## Crystals of space group Pm-3m: transverse speed of sound and mean nearest-neighbour distance

Calculations with VASP 6.6.1 at the PBEsol level furnish the transverse speed of sound and mean nearest-neighbour distance of the 16 crystals of space group Pm-3m collected in the following table.

| crystal | transverse speed of sound (km/s) | mean nearest-neighbour distance (Å) |
|---|---|---|
| K8Se3S | 2.01 | 3.24 |
| Cs3RbH4 | 1.51 | 3.10 |
| La3YAs4 | 2.68 | 3.01 |
| GePb3Se4 | 2.04 | 2.99 |
| YSc3Sb4 | 2.55 | 2.95 |
| Mg4Te3S | 2.84 | 2.88 |
| Ge3PbSe4 | 2.51 | 2.86 |
| Sr3PN | 3.24 | 2.72 |
| Ca4SeO3 | 4.07 | 2.58 |
| CsLi3F4 | 2.47 | 2.55 |
| KNa3H4 | 3.38 | 2.53 |
| Sr3CdO4 | 3.22 | 2.52 |
| Li3AgF4 | 2.35 | 2.24 |
| HfRh3B | 3.06 | 2.21 |
| Ti4BN3 | 5.97 | 2.13 |
| GaFe3N | 4.27 | 2.02 |

- Of the crystals in the table, K8Se3S has the largest mean nearest-neighbour distance, at 3.24 Å, and GaFe3N the smallest, at 2.02 Å.
- Taken as a whole, the table shows the transverse speed of sound decreasing as the mean nearest-neighbour distance increases, albeit not in every case.
- The tendency does not hold for Mg4Te3S and Li3AgF4. Although the mean nearest-neighbour distance of Mg4Te3S is larger (2.88 Å as against 2.24 Å), its transverse speed of sound of 2.84 km/s is higher than the 2.35 km/s of Li3AgF4.
- The tendency is also broken by Ca4SeO3 and HfRh3B. Of the two, Ca4SeO3 has the larger mean nearest-neighbour distance, 2.58 Å as against 2.21 Å, while its transverse speed of sound (4.07 km/s) is nonetheless higher than that of HfRh3B (3.06 km/s).